Calculated here with PW91 in Quantum ESPRESSO: density of states near the Fermi level and volume per atom of 9 crystals that contain platinum, one row per crystal. The column for mean atomic mass is fixed by each formula and was not calculated.

```
crystal,DOS within 0.2 eV of the Fermi level (states/eV per atom),volume per atom (Å³),mean atomic mass (u)
AlPt (P2_13),0.18,14.8,111
PtSi (P2_13),0.24,15.3,112
Pt3Sn (Cu3Au type),0.30,16.8,176
PtGe (P2_13),0.30,16.8,134
InPt (CsCl type),0.39,18.2,155
AuPt (WC type),0.54,16.7,196
CaPt5 (P6/mmm),0.61,18.5,169
AuPt (CsCl type),0.76,16.8,196
CuPt3 (Pmmm),1.39,14.8,162
```

Of all entries, CuPt3 comes out with the highest density of states near the Fermi level (1.39 states/eV per atom) and AlPt with the lowest density of states near the Fermi level (0.18 states/eV per atom). Crystals with a higher mean atomic mass tend to have a higher density of states near the Fermi level as well, though not in every case. Compared with CuPt3, AuPt (WC type) has a higher mean atomic mass, 196 u against 162 u, and nevertheless a lower density of states near the Fermi level, 0.54 states/eV per atom against 1.39 states/eV per atom.